Computed mean nearest-neighbour distance and formation energy in a set of crystals of space group Pmma

For 10 crystals of space group Pmma, the mean nearest-neighbour distance and formation energy were calculated with PET-MAD-S 1.6, using UPET 0.3.1. The results are given in the following table. Mean atomic masses follow from the formulas alone and are not part of the computed results.

```
crystal,mean atomic mass (u),mean nearest-neighbour distance (Å),formation energy (eV/atom)
SiGe,50.4,2.385,0.0017
VMoC2,42.7,2.133,-0.1653
CdAu,154.7,2.900,-0.2094
IrW,188.0,2.722,-0.3021
Si3Sn,50.7,2.428,0.1186
MgHfZn4,77.4,2.677,-0.2326
Na2Mg2SbAs,48.5,2.843,-0.7243
IrMo,144.1,2.719,-0.3105
TiPd,77.1,2.729,-0.5622
CuPdSn2,101.8,2.692,-0.2107
```

A larger mean nearest-neighbour distance mostly goes together with a lower formation energy in this table. Compared with IrMo, CdAu has a larger mean nearest-neighbour distance, 2.900 Å against 2.719 Å. Its formation energy, however, is higher: -0.2094 eV/atom against -0.3105 eV/atom. The formation energy ranges from -0.7243 eV/atom for Na2Mg2SbAs to 0.1186 eV/atom for Si3Sn.